Results for crystals of space group P-6m2 that contain oxygen: volume per atom and formation energy

The table lists the volume per atom and formation energy of 15 crystals of space group P-6m2 that contain oxygen, which we calculate with SevenNet-0 in SevenNet. We take the mean atomic mass from the formula, not from the calculations.

```
crystal    mean atomic mass (u)  volume per atom (Å³)  formation energy (eV/atom)
Tl2AgAuO4                    97                17.128                     -0.5046
Y2Te2O                       90                27.939                     -1.9544
In4SeSO4                     63                15.824                     -1.1936
HfGeO4                       53                25.636                     -2.5048
LuYSc2O6                     45                13.563                     -3.5920
Na2AgSbO4                    42                15.628                     -1.0732
AlGaIn2O6                    42                11.619                     -2.0277
ScAlIn2O6                    40                12.283                     -2.4125
KSrSiO3F                     32                18.980                     -2.6763
Sc2CO                        29                14.511                     -1.7690
KSrCO3F                      29                16.683                     -2.4683
RbCaCO3F                     29                15.653                     -2.4537
Mg5CdO6                      27                12.365                     -2.3516
SiGeO4                       27                19.141                     -2.1875
Al2CO                        20                10.683                     -1.2415
```

Tl2AgAuO4 has the highest formation energy in the table, -0.5046 eV/atom, and LuYSc2O6 has the lowest formation energy, -3.5920 eV/atom. For these crystals, the formation energy tells us little about the mean atomic mass: the two show no clear relation. Averaged over the 3 crystals that contain scandium, the formation energy is -2.5912 eV/atom, against -1.8864 eV/atom for the remaining crystals.